## Results for point defects in crystals that contain silver: distance to the site's neighbours and change in volume per atom

So far I have finished 8 point defects in crystals that contain silver. The table shows their distance to the site's neighbours and change in volume per atom, all calculated with PBE in SIESTA 5.4.2.

| crystal | crystal structure | defect | mean distance to neighbours (Å) | change in volume (%) |
|---|---|---|---|---|
| CsAgF3 | I4/mcm | 16.7% O | 2.047 | 0.82 |
| Cu3Ag3Sn2 | Pmm2 | 16.7% Au | 2.941 | 0.14 |
| LiAg | R-3m | Zn-doped, cell of 32 atoms | 2.824 | -0.12 |
| InAg3 | P-6m2 | 16.7% Au | 3.010 | -0.24 |
| Ag3Sn | Pmmn | 12.5% In | 3.025 | -0.34 |
| BaAgAs | P6_3/mmc | S-doped, cell of 24 atoms | 2.770 | -0.50 |
| LiAg3 | P6_3/mmc | 16.7% Cu | 2.856 | -0.94 |
| Ag | fcc | 12.5% Li | 2.906 | -1.85 |

The values of distance to the site's neighbours do not follow the change in volume per atom in any obvious way. I find the largest change in volume per atom for CsAgF3 with 16.7% O, at 0.82 %, and the smallest change in volume per atom for Ag with 12.5% Li, at -1.85 %.